The values below are calculated with PBE+U in VASP 6.6.1 and cover the formation energy and volume per atom of 12 crystals of four elements. The mean atomic mass is fixed by the formula and needs no calculation.

```
crystal              formation energy (eV/atom)  mean atomic mass (u)  volume per atom (Å³)
LiV2Bi3O8 (Cm)                           -1.847                 61.70                  15.3
Li2Ni3MoO8 (P6_3mc)                      -1.623                 29.56                  10.2
PrEu2AlO5 (Cmc2_1)                       -3.381                 61.31                  16.2
SrCaMnF6 (Aea2)                          -3.799                 32.96                  14.6
CrNiSiO5 (C2/c)                          -2.254                 27.35                  11.1
CrAgPd2O4 (C2/c)                         -0.978                 54.59                  13.4
K2ZnFe2O4 (C2/c)                         -1.556                 35.47                  15.7
FePtBO4 (Pnma)                           -1.713                 46.53                  13.4
Li2MgMn3O8 (R-3m)                        -2.214                 23.64                  10.3
YFeCoO4 (P-1)                            -2.414                 38.24                  12.8
Ca2CoReO6 (P2_1/c)                       -2.516                 42.13                  11.8
CaCo3Ge4O12 (C2)                         -2.030                 34.97                  12.1
```

Crystals with a higher mean atomic mass tend to have a larger volume per atom as well, although the trend is not strict. Compared with SrCaMnF6, Ca2CoReO6 has a higher mean atomic mass (42.13 u against 32.96 u) but a smaller volume per atom (11.8 Å³ against 14.6 Å³), contrary to the trend. CrAgPd2O4 and K2ZnFe2O4 form a further counterexample. Although CrAgPd2O4 has the higher mean atomic mass (54.59 u versus 35.47 u), it has a smaller volume per atom, with 13.4 Å³ against 15.7 Å³ for K2ZnFe2O4. The volume per atom ranges from 10.2 Å³ for Li2Ni3MoO8 to 16.2 Å³ for PrEu2AlO5.